For 10 films with (110) faces, the table gives the surface energy and mean nearest-neighbour distance as calculated with SevenNet-0 using SevenNet.

| crystal | crystal structure | film | surface energy (J/m²) | mean nearest-neighbour distance (Å) |
|---|---|---|---|---|
| ZrNi(110) | Cmcm | 9.3 Å | 2.0 | 2.59 |
| TiSi(110) | rock salt | 5.4 Å | 1.8 | 2.52 |
| MnFe(110) | P4/mmm | 8.6 Å | 1.6 | 2.39 |
| PdPt2(110) | I4/mmm | 7.8 Å | 1.6 | 2.73 |
| Cu(110) | fcc | 7.6 Å | 1.6 | 2.50 |
| FePt(110) | P4/mmm | 3.8 Å | 1.5 | 2.50 |
| GeO2(110) | I-42d | 7.2 Å | 1.3 | 1.72 |
| MgZnO2(110) | P4/mmm | 6.4 Å | 0.7 | 2.13 |
| AlSb(110) | zinc blende | 13.1 Å | 0.5 | 2.67 |
| InAs(110) | zinc blende | 8.6 Å | 0.4 | 2.66 |

At 2.0 J/m², the surface energy of ZrNi(110) is the highest in the table. That of InAs(110), at 0.4 J/m², is the lowest. Sorting the table by mean nearest-neighbour distance leaves the surface energy without a clear pattern.